Crystals of space group Cm that contain sulfur compared by longitudinal speed of sound, density and Debye temperature

For 12 crystals of space group Cm that contain sulfur we calculated the longitudinal speed of sound, density and Debye temperature with PET-OMat-S, running UPET 0.3.1, and the results are summarised below.

```
crystal        longitudinal speed of sound (km/s)  density (g/cm³)  elastic Debye temperature (K)
Zn3Al3As2PS3                                 5.73              3.6                          385.9
Zr7HfS4                                      5.27              6.5                          336.3
Mg5SeS4                                      5.78              2.3                          328.0
Zr3Hf5S4                                     4.76              9.0                          319.0
Mg6Te4SeS                                    4.64              4.4                          311.5
MgCdSeS                                      4.28              3.9                          232.1
CdCu2PbTeS3                                  3.68              5.6                          202.6
CaCu2SnSe3S                                  3.80              4.5                          188.9
Cd4TeSeS2                                    3.58              5.1                          187.4
Zn2CdHg3Te3S3                                3.25              6.3                          179.7
Ge4TeSe2S5                                   3.53              4.6                          173.1
CdPbSeS                                      2.28              5.9                          108.8
```

Of these crystals, Mg5SeS4 has the highest longitudinal speed of sound, at 5.78 km/s, whilst CdPbSeS has the lowest longitudinal speed of sound, at 2.28 km/s. The Debye temperature generally follows the longitudinal speed of sound: where one is higher, the other is usually higher. Compare Mg5SeS4 and Zn3Al3As2PS3: 5.78 km/s against 5.73 km/s for the longitudinal speed of sound, but 328.0 K against 385.9 K for the Debye temperature, so the Debye temperature of Mg5SeS4 is lower despite its higher longitudinal speed of sound. Averaged over the 5 crystals that contain cadmium, the longitudinal speed of sound is 3.41 km/s. For the others it is 4.79 km/s.